# C-axis phonon-limited resistivity at 300 K, c-axis Drude plasma energy and electron mean free path at 300 K: values for crystals of space group P4/mmm

Listed here are 17 crystals of space group P4/mmm with their c-axis phonon-limited resistivity at 300 K, c-axis Drude plasma energy and electron mean free path at 300 K. The values were calculated with PBEsol, using the unnamed code. The mean atomic mass is not a calculated result but follows directly from the formula.

```
crystal	c-axis phonon-limited resistivity at 300 K (μΩ cm)	c-axis Drude plasma energy (eV)	electron mean free path at 300 K (nm)	mean atomic mass (u)
Cu5Ag	2.2	8.53	35.2	71
InAuPd2	7.1	4.53	27.8	131
ZnNi	2.5	7.91	27.6	62
Al3NiRh2	11.8	4.66	22.4	58
AlCu3	3.9	8.70	18.6	54
AlRu2Si	7.4	6.26	16.0	64
IrW	7.8	6.82	12.8	188
VWSi4	27.0	2.59	12.8	58
Al3Ni2Pt	13.4	6.27	11.9	66
NbWGe4	39.5	2.67	10.9	95
TiAl2Ni	15.1	4.43	10.0	40
NiAuSn4	14.0	6.60	8.5	122
CuIr2W	17.9	6.11	5.2	158
TiTa3Ru2	64.0	2.82	5.2	132
Ti2CuW	26.7	4.63	3.5	86
Ti2TaMo3	24.5	7.22	2.6	94
HfNbSi2	46.6	4.72	2.4	82
```

In this table the longest electron mean free path at 300 K belongs to Cu5Ag (35.2 nm) and the shortest to HfNbSi2 (2.4 nm). Crystals with a longer electron mean free path at 300 K tend to have a lower c-axis phonon-limited resistivity at 300 K, although the relation is not strict. Compared with NiAuSn4, VWSi4 has the longer electron mean free path at 300 K (12.8 nm against 8.5 nm) and yet the higher c-axis phonon-limited resistivity at 300 K (27.0 μΩ cm against 14.0 μΩ cm). Crystals that contain titanium, 4 in number, show a mean electron mean free path at 300 K of 5.3 nm, compared with 16.3 nm for the rest.